## Computed elastic constant C44, elastic constant C13 and formation energy of crystals of three elements

Listed are 8 crystals of three elements with their elastic constant C44, elastic constant C13 and formation energy, all calculated with PBEsol as implemented in the unnamed code.

\begin{tabular}{lrrrr}
\hline
crystal & structure & C44 (GPa) & C13 (GPa) & formation energy (eV/atom) \\
\hline
GaInO3 & R-3 & 67.8 & 120 & -1.756 \\
TaAgS3 & R3c & 13.3 & 65 & -0.587 \\
Pt2RhIr & P3m1 & 74.1 & 211 & 0.033 \\
TiTaRe2 & P4mm & 122.2 & 192 & -0.210 \\
Ta3Al4C6 & R-3m & 147.1 & 123 & -0.313 \\
Ru4Si3Sn & R3 & 100.7 & 133 & -0.466 \\
TiTaGe & P-62m & 110.6 & 142 & -0.537 \\
FeNi6Pt & P4/mmm & 137.9 & 186 & -0.065 \\
\hline
\end{tabular}

In general, the formation energy is higher where the elastic constant C13 is higher. Compare TiTaGe with Ta3Al4C6: the elastic constant C13 is 142 GPa against 123 GPa, while the formation energy is -0.537 eV/atom against -0.313 eV/atom, so the formation energy of TiTaGe is lower despite its higher elastic constant C13.